Band gaps in a set of crystals of space group C2

For 15 crystals of space group C2, I computed the band gaps with VASP 6.6.1 at the LAK level, and the results are collected in the following table. I took the structures from an earlier relaxation with PBE. The mean atomic mass follows directly from the formula and does not depend on the calculations.

```
crystal      mean atomic mass (u)  band gap (eV)
B3BiO6                      33.74            4.4
Ge3Pb2C5                    69.23            1.4
Zr2Hf2TiWN6                 71.26            0.0
Cu4SiCO6                    32.52            1.7
TiGe2O6                     32.12            4.6
Ti3Pb3S2O2                  86.13            0.0
Na4SiCO6                    19.00            3.5
Si3Pb2C5                    55.87            2.2
Pb6Te3Se2S                 151.33            1.1
Sn3Pb2C5                    83.06            0.2
ScB3O6                      17.34            4.9
SiSn3O8                     42.68            2.8
YScTaNbO8                   44.64            4.0
Y2TaNbO8                    48.30            4.2
YScTa2O8                    51.98            4.5
```

As a tendency, the band gap and the mean atomic mass run in opposite directions: the crystals whose band gap is larger mostly have a mean atomic mass that is lower. The tendency does not hold for YScTa2O8 and Cu4SiCO6. The band gap is 4.5 eV for YScTa2O8 and 1.7 eV for Cu4SiCO6, so it is larger for YScTa2O8, whereas the mean atomic mass of YScTa2O8 (51.98 u) is higher than that of Cu4SiCO6 (32.52 u). For Si3Pb2C5 2.2 eV, Ge3Pb2C5 1.4 eV, Sn3Pb2C5 0.2 eV, which varies only one element down a group of the periodic table, the band gap falls from each member to the next.